Using PET-OMat-S in UPET 0.3.1, we calculated the density and mean nearest-neighbour distance of 10 crystals of the CsCl type, and the results are collected in the table below. The mean atomic mass needs no calculation of this kind, as it follows from the formula alone.

```
crystal  density (g/cm³)  mean nearest-neighbour distance (Å)  mean atomic mass (u)
SnBi                9.18                                 3.38                163.84
GdMg                5.35                                 3.32                 90.78
CdAu               13.17                                 2.94                154.69
ScPt               11.02                                 2.86                120.02
TaMo               13.65                                 2.80                138.45
MgPd                6.71                                 2.76                 65.36
IrSi               13.51                                 2.60                110.15
MnRu                9.66                                 2.59                 78.00
NiPd               10.41                                 2.58                 82.56
NiB                 7.27                                 2.18                 34.75
```

Where the mean nearest-neighbour distance is larger, the mean atomic mass is usually higher as well. One pair that breaks the pattern is GdMg and TaMo. Although GdMg has a larger mean nearest-neighbour distance (3.32 Å, compared with 2.80 Å for TaMo), its mean atomic mass is lower (90.78 u, compared with 138.45 u). Of all the crystals here, SnBi has the largest mean nearest-neighbour distance, at 3.38 Å, and NiB the smallest mean nearest-neighbour distance, at 2.18 Å.